Change in volume per atom and distance to the site's neighbours of point defects in crystals that contain cadmium

Listed are 10 point defects in crystals that contain cadmium together with their change in volume per atom and distance to the site's neighbours. The values were calculated in SIESTA with optB88-vdW.

| crystal | crystal structure | defect | change in volume (%) | mean distance to neighbours (Å) |
|---|---|---|---|---|
| CdO | zinc blende | Mg-doped, cell of 32 atoms | -2.0 | 2.013 |
| ZnCdO2 | P3m1 | La-doped, cell of 36 atoms | 2.3 | 2.278 |
| MgZn2CdS4 | R3m | Al-doped, cell of 32 atoms | 1.4 | 2.360 |
| CdHgS2 | R3m | Zn-doped, cell of 28 atoms | -1.9 | 2.362 |
| CdSiP2 | I-42d | Fe-doped, cell of 40 atoms | -1.4 | 2.367 |
| ZnCdHgS3 | P3m1 | Mn-doped, +2% biaxial strain in the (0001) plane, cell of 24 atoms | 0.0 | 2.467 |
| Zn2Cd3Te5 | Imm2 | 20% Cl | -2.9 | 2.613 |
| MgZnCdS3 | P3m1 | In-doped, cell of 36 atoms | 1.2 | 2.634 |
| CdZnS2 | P3m1 | 11.1% Sb | 1.3 | 2.718 |
| Cd6Se5S | P3m1 | Te-doped, cell of 36 atoms | 1.1 | 2.814 |

The change in volume per atom ranges from -2.9 % for Zn2Cd3Te5 with 20% Cl to 2.3 % for La-doped ZnCdO2. The values of the distance to the site's neighbours and of the change in volume per atom appear largely unrelated in the present selection.

Zn2Cd3Te5 with 20% Cl and In-doped MgZnCdS3 have nearly the same distance to the site's neighbours, 2.613 Å and 2.634 Å, yet differ clearly in change in volume per atom, with -2.9 % against 1.2 %. The 6 crystals that contain zinc have a mean change in volume per atom of 0.5 %, against -1.0 % for the remaining entries.